We calculated the band gaps of 15 crystals of space group P4/mmm that contain chlorine with PBEsol. The calculations were run in ABINIT, and the results are collected in the table below. The mean atomic mass is given from the formula of each crystal. No calculation of the structure enters it.

```
crystal,mean atomic mass (u),band gap (eV)
Rb2PtCl4,72.5,1.88
Cu4BN2Cl,41.1,0.00
Li2ICl,44.1,4.42
Cs2YAgCl6,67.5,0.36
CsPbICl2,107.6,1.34
CsAgClF,73.8,0.78
CsRbClF,68.2,4.45
Tl2BrCl,131.0,1.81
Sc2BiClO4,49.8,2.26
Cs2ScAgCl6,63.1,0.00
CsPbBrCl2,98.2,1.51
Cs2AgAsCl6,66.1,0.00
Cs2AgSbCl6,70.8,0.00
Na4BN2Cl,20.8,1.18
CsKClF,56.6,4.33
```

The 5 crystals that contain silver have a mean band gap of 0.23 eV. For the others the mean is 2.32 eV. In this table the band gap and the mean atomic mass show no clear relation to each other.